**Ionisation energy, electron affinity and minimum direct gap of films that contain tellurium**

12 films that contain tellurium, ionisation energy, electron affinity and minimum direct gap. All values calculated with LDA in SIESTA. The crystal structures were relaxed beforehand with PBEsol.

\begin{tabular}{lrrrrr}
\hline
crystal & crystal structure & film & ionisation energy (eV) & electron affinity (eV) & minimum direct gap (eV) \\
\hline
MgTe(11-20) & wurtzite & 9.1 Å & 6.11 & 3.34 & 2.8 \\
Zn4TeSe2S(11-20) & P3m1 & 8.0 Å & 5.81 & 3.66 & 2.2 \\
Cd3HgTe4(010) & Cm & 4.6 Å & 5.58 & 3.29 & 2.3 \\
Cd2TeSe(11-20) & P3m1 & 11.1 Å & 5.56 & 4.23 & 1.3 \\
Zn4HgTe2Se3(11-20) & R3m & 8.3 Å & 5.55 & 4.01 & 1.5 \\
MgCd3Te4(11-20) & R3m & 6.9 Å & 5.45 & 3.65 & 1.8 \\
YAgTe2(100) & P-42\_1m & 13.8 Å & 5.42 & 4.60 & 0.8 \\
Hg3Te2Se(11-20) & P3m1 & 4.5 Å & 5.32 & 3.68 & 1.6 \\
CdCu2SiTe4(100) & I-42m & 15.2 Å & 5.30 & 4.75 & 0.7 \\
Sb4Te5Se(010) & Cm & 8.5 Å & 4.98 & 4.25 & 0.8 \\
Ge2TeS(010) & Cm & 8.0 Å & 4.97 & 4.22 & 0.8 \\
GaTlTe2(101) & I4/mcm & 10.5 Å & 4.81 & 4.36 & 0.9 \\
\hline
\end{tabular}

In most cases, the larger the minimum direct gap, the smaller the electron affinity. The tendency does not hold for GaTlTe2(101) and Ge2TeS(010). Although the minimum direct gap of GaTlTe2(101) (0.9 eV) is larger than that of Ge2TeS(010) (0.8 eV), its electron affinity (4.36 eV) is larger than that of Ge2TeS(010) (4.22 eV). Minimum direct gap: maximum 2.8 eV (MgTe(11-20)), minimum 0.7 eV (CdCu2SiTe4(100)).